For 20 crystals of space group F-43m we calculated the entropy at 298 K and Poisson's ratio with PET-OMAD-S in UPET. The values are set out in the following table.

\begin{tabular}{lrr}
\hline
crystal & entropy at 298 K (J/(K·mol of atoms)) & Poisson's ratio \\
\hline
Li2InPd & 31.38 & 0.3693 \\
Li2AlRh & 22.98 & 0.3020 \\
Li2AlAg & 27.15 & 0.2831 \\
TaRuWMo & 34.20 & 0.3325 \\
HfTeS & 38.50 & 0.3119 \\
LiMgPdSn & 32.28 & 0.3050 \\
Li2GaIr & 26.96 & 0.3284 \\
Li2PdSb & 30.69 & 0.3310 \\
BaSrNbAlO6 & 20.66 & 0.2479 \\
Be5Pd & 14.07 & 0.1762 \\
Na2LiPb & 43.42 & 0.3312 \\
TiAlIrRu & 25.75 & 0.2619 \\
Be5Pt & 14.43 & 0.1652 \\
Li2InRh & 29.12 & 0.3545 \\
LiMgCdPd & 33.43 & 0.3463 \\
Li2GaRh & 25.92 & 0.3178 \\
Li2AlPt & 24.97 & 0.3094 \\
Li2GaPd & 28.17 & 0.3315 \\
LiMgPtSn & 32.94 & 0.3112 \\
Li2CuGe & 26.35 & 0.2434 \\
\hline
\end{tabular}

The highest Poisson's ratio belongs to Li2InPd (0.3693) and the lowest to Be5Pt (0.1652). On the whole, crystals with a higher Poisson's ratio also have a higher entropy at 298 K. This does not hold for every pair. Li2InRh has the higher Poisson's ratio (0.3545 against 0.3119 for HfTeS), yet its entropy at 298 K is lower: 29.12 J/(K·mol of atoms) against 38.50 J/(K·mol of atoms). The series Li2AlRh 0.3020, Li2GaRh 0.3178, Li2InRh 0.3545 moves one element down its group, and the Poisson's ratio rises throughout.